## Volume per atom, density of states near the Fermi level, Fermi velocity and maximum zone-centre phonon frequency without LO shift for a set of crystals that contain scandium

For 7 crystals that contain scandium I computed volume per atom, density of states near the Fermi level, Fermi velocity and maximum zone-centre phonon frequency without LO shift at the r2SCAN level in VASP 6.6.1. The table gives the values.

| crystal | structure | volume per atom (Å³) | DOS within 0.2 eV of the Fermi level (states/eV per atom) | mean Fermi velocity (×10⁵ m/s) | max. phonon at Γ, no LO shift (cm⁻¹) |
|---|---|---|---|---|---|
| ScPdSn | half-Heusler | 21.63 | 0.9 | 3.700 | 210 |
| ScAl | CsCl type | 19.17 | 0.4 | 5.080 | 295 |
| ScAu | CsCl type | 19.42 | 0.6 | 6.038 | 146 |
| ScGa3 | Cu3Au type | 16.96 | 0.4 | 7.135 | 254 |
| ScTe | rock salt | 25.58 | 0.8 | 5.596 | 199 |
| ScAlAu | half-Heusler | 20.89 | 1.1 | 2.524 | 253 |
| ScB2 | P6/mmm | 10.10 | 0.3 | 6.315 | 759 |

Sorting by density of states near the Fermi level shows a tendency: the crystals with a higher density of states near the Fermi level mostly have a larger volume per atom. ScAlAu and ScTe are an exception. ScAlAu has the higher density of states near the Fermi level (1.1 states/eV per atom against 0.8 states/eV per atom). Yet its volume per atom is smaller, at 20.89 Å³ against 25.58 Å³. The highest density of states near the Fermi level in the table belongs to ScAlAu (1.1 states/eV per atom), the lowest to ScB2 (0.3 states/eV per atom).